Overview of Fermi velocity and density of states near the Fermi level in crystals of three elements

Calculated with PBEsol in CP2K, the Fermi velocity and density of states near the Fermi level of 10 crystals of three elements are collected in the table below. r2SCAN was used beforehand to relax the crystal structures. Mean atomic masses in the table follow from the formulas and are not results of the calculations.

| crystal | structure | mean Fermi velocity (×10⁵ m/s) | mean atomic mass (u) | DOS within 0.2 eV of the Fermi level (states/eV per atom) |
|---|---|---|---|---|
| TiAlNi2 | Heusler | 3.077 | 48 | 0.86 |
| TaNbSi2 | R-3m | 4.991 | 83 | 0.63 |
| TiCoN2 | P3m1 | 2.896 | 34 | 0.50 |
| Ta2CN | P4/mmm | 9.708 | 97 | 0.37 |
| Zr2SiGe | Pmmm | 4.099 | 71 | 0.42 |
| NaFeO2 | R-3m | 1.158 | 28 | 0.26 |
| TaWSi2 | R-3m | 4.659 | 105 | 0.73 |
| NbVN2 | P-6m2 | 2.476 | 43 | 0.18 |
| LiNi2Sn | Heusler | 5.161 | 61 | 0.63 |
| VWC2 | Pmm2 | 2.891 | 65 | 0.75 |

As a rule, a higher Fermi velocity goes with a higher mean atomic mass in this table, though not in every case. Against the tendency, TiAlNi2 has a higher Fermi velocity than VWC2 (3.077 ×10⁵ m/s against 2.891 ×10⁵ m/s) and still a mean atomic mass that is lower, 48 u against 65 u.